Calculated density of states near the Fermi level and substitution energy for point defects in crystals that contain strontium

For 10 point defects in crystals that contain strontium, the density of states near the Fermi level and substitution energy were computed at the PBE level with VASP. The values are given in the table.

```
crystal       crystal structure                      defect  DOS within 0.4 eV of the Fermi level (states/eV per atom)  substitution energy (eV)
SrGa2H2                   P-3m1  Zr-doped, cell of 40 atoms                                                        0.2                     2.703
SrAl2Si2                  P-3m1  Zn-doped, cell of 30 atoms                                                        0.2                     0.419
SrNb2PbO6                P4/mmm  In-doped, cell of 40 atoms                                                        0.3                    -0.866
SrAg2Si2                 I4/mmm  As-doped, cell of 25 atoms                                                        0.3                    -0.632
Sr4Sn2BiSbP4               I4mm  Ba-doped, cell of 24 atoms                                                        0.3                     0.102
SrCu2O3                    Pmmn  Lu-doped, cell of 48 atoms                                                        0.3                    -1.308
BaSrSi4                   P-3m1  Ni-doped, cell of 24 atoms                                                        0.4                    -0.941
SrFeCO2                  P4/mmm  Ni-doped, cell of 30 atoms                                                        0.4                     1.169
SrIr2               cubic Laves  Ni-doped, cell of 24 atoms                                                        1.0                     0.134
BaSr                  CsCl type   K-doped, cell of 32 atoms                                                        1.5                     0.383
```

Among these crystals, the substitution energy was highest for Zr-doped SrGa2H2, with 2.703 eV, and lowest for Lu-doped SrCu2O3, with -1.308 eV. The values gave no indication of a clear link between the density of states near the Fermi level and the substitution energy.

Only neutral defects were considered, with energies referenced to atoms exchanged with the pure elements.